A table of crystals that contain aluminium with their Poisson's ratio, Young's modulus and Debye temperature

The following table holds 9 crystals that contain aluminium. For each of them the Poisson's ratio, Young's modulus and Debye temperature were calculated with SevenNet-l3i5, and the program used was SevenNet.

| crystal | structure | Poisson's ratio | Young's modulus (GPa) | elastic Debye temperature (K) |
|---|---|---|---|---|
| MgAl2O4 | spinel | 0.2787 | 241.9 | 812 |
| VAl6GaO12 | R3 | 0.2884 | 287.6 | 809 |
| InAlN2 | P-4m2 | 0.2905 | 196.3 | 530 |
| TaAlPb2O6 | Pmm2 | 0.2652 | 239.9 | 450 |
| Al3As2P | Imm2 | 0.3028 | 88.2 | 382 |
| Al7Co4NiPt2 | Pm | 0.3832 | 131.7 | 348 |
| SrAlP | P4/nmm | 0.2989 | 53.3 | 290 |
| Ti2Al3 | R-3m | 0.4259 | 34.7 | 247 |
| Cs2AlGaS4 | C2 | 0.2985 | 14.8 | 141 |

The Poisson's ratio is highest for Ti2Al3, at 0.4259, and lowest for TaAlPb2O6, at 0.2652. Crystals with a higher Poisson's ratio mostly have a lower Young's modulus. Al7Co4NiPt2 and Cs2AlGaS4 go against this. Although Al7Co4NiPt2 has the higher Poisson's ratio of the two (0.3832 and 0.2985), its Young's modulus of 131.7 GPa is higher than the 14.8 GPa of Cs2AlGaS4.